## Table of maximum atomic spin moment and band gap for single layers that contain iodine

The table below lists the maximum atomic spin moment and band gap of 11 single layers that contain iodine, which we calculate with HSE06 in VASP. A relaxation with PBEsol provides the crystal structures for these calculations.

```
crystal     max. spin moment of an atom (μB)  band gap (eV)
MnICl                                   4.53           3.04
FeICl                                   3.58           0.00
FeI2                                    3.55           0.00
CrGaS2I2                                3.02           1.59
CrIO                                    2.94           1.82
Na2ReI6                                 2.67           2.38
Na2ReI3Br3                              2.66           2.54
Na2ReIBr5                               2.65           2.74
NiIBr                                   1.51           2.35
NiI2                                    1.46           2.29
CoI2                                    1.28           0.00
```

Across the table, maximum atomic spin moment and band gap vary without a clear pattern between them. Averaging the band gap gives 2.55 eV over the 3 crystals that contain rhenium and 1.39 eV over the others.